Band gap, lattice parameter b and volume per atom calculated for crystals of space group Pm that contain tellurium

For 12 crystals of space group Pm that contain tellurium, the band gap, lattice parameter b and volume per atom were calculated with rev-vdW-DF2 using Quantum ESPRESSO, and the results are collected in the table. The mean atomic mass was taken from the chemical formula and was not calculated.

```json
[
  {"crystal": "Sc3Ge2BiTe8", "band gap (eV)": 0.00, "mean atomic mass (u)": 107.85, "b (Å)": 4.13, "volume per atom (Å³)": 29.982},
  {"crystal": "Ge2Sn2Te3Se", "band gap (eV)": 0.18, "mean atomic mass (u)": 105.56, "b (Å)": 4.24, "volume per atom (Å³)": 29.088},
  {"crystal": "Bi2Sb2TeSe2S3", "band gap (eV)": 0.26, "mean atomic mass (u)": 104.32, "b (Å)": 4.09, "volume per atom (Å³)": 27.515},
  {"crystal": "Ge3PbTe2SeS", "band gap (eV)": 0.26, "mean atomic mass (u)": 98.92, "b (Å)": 4.14, "volume per atom (Å³)": 26.529},
  {"crystal": "HfTiTe2Se2", "band gap (eV)": 0.00, "mean atomic mass (u)": 106.58, "b (Å)": 3.73, "volume per atom (Å³)": 25.925},
  {"crystal": "Sn4Te2Se3S2O", "band gap (eV)": 0.00, "mean atomic mass (u)": 87.26, "b (Å)": 3.78, "volume per atom (Å³)": 25.454},
  {"crystal": "HfPtTe2S2", "band gap (eV)": 0.00, "mean atomic mass (u)": 115.48, "b (Å)": 3.77, "volume per atom (Å³)": 24.241},
  {"crystal": "Ge8Te2Se3S3", "band gap (eV)": 0.37, "mean atomic mass (u)": 73.08, "b (Å)": 3.90, "volume per atom (Å³)": 23.776},
  {"crystal": "ZrTeS2", "band gap (eV)": 0.00, "mean atomic mass (u)": 70.74, "b (Å)": 3.69, "volume per atom (Å³)": 23.547},
  {"crystal": "Mo4Te4Se3S", "band gap (eV)": 0.29, "mean atomic mass (u)": 96.93, "b (Å)": 3.41, "volume per atom (Å³)": 22.693},
  {"crystal": "Mo4Te3Se3SO", "band gap (eV)": 0.00, "mean atomic mass (u)": 87.63, "b (Å)": 3.30, "volume per atom (Å³)": 21.420},
  {"crystal": "Mo2TeSe2S", "band gap (eV)": 0.60, "mean atomic mass (u)": 84.92, "b (Å)": 3.33, "volume per atom (Å³)": 21.109}
]
```

Crystals with a larger lattice parameter b mostly had a larger volume per atom as well. The tendency did not hold for Ge8Te2Se3S3 and HfTiTe2Se2. Although the lattice parameter b of Ge8Te2Se3S3 was larger (3.90 Å, compared with 3.73 Å), its volume per atom came out smaller (23.776 Å³, compared with 25.925 Å³). The lattice parameter b ranged from 3.30 Å for Mo4Te3Se3SO to 4.24 Å for Ge2Sn2Te3Se, so these two crystals had the smallest and the largest lattice parameter b in the set.

Whether all of these crystals can be made was not settled by these calculations. Some of them exist only on paper.